## Results for crystals that contain titanium: formation energies

We calculate formation energies for 8 crystals that contain titanium with r2SCAN, using VASP, and list them below. The formula alone fixes the mean atomic mass, so no calculation enters that column.

```
crystal     structure  mean atomic mass (u)  formation energy (eV/atom)
Li2TiO3          C2/c                  18.3                       −2.93
Zr3Ti3C2N4       Pmm2                  41.4                       −1.65
TiTaV2Si8        C222                  46.3                       −0.43
TiTa8NbMo2        P-1                 148.4                       −0.05
ZrTi2CN2       I4/mmm                  37.8                       −1.59
TiTa2SiC4        P3m1                  60.7                       −0.18
Ti2AlCu          Pmmm                  46.6                       −0.24
TiAl2Co           R3m                  40.2                       −0.07
```

At the top in formation energy stands TiTa8NbMo2 with −0.05 eV/atom, at the bottom Li2TiO3 with −2.93 eV/atom. As a rule, where the mean atomic mass is higher, the formation energy is higher too. Exceptions exist, among them TiTaV2Si8 and TiAl2Co. The mean atomic mass of TiTaV2Si8 is higher (46.3 u versus 40.2 u), while its formation energy is lower (−0.43 eV/atom versus −0.07 eV/atom). Crystals that contain tantalum (3 in the table) average −0.22 eV/atom in formation energy, against −1.30 eV/atom for the others.

The calculations say nothing about whether all these crystals can be made, and some of them are known only on paper.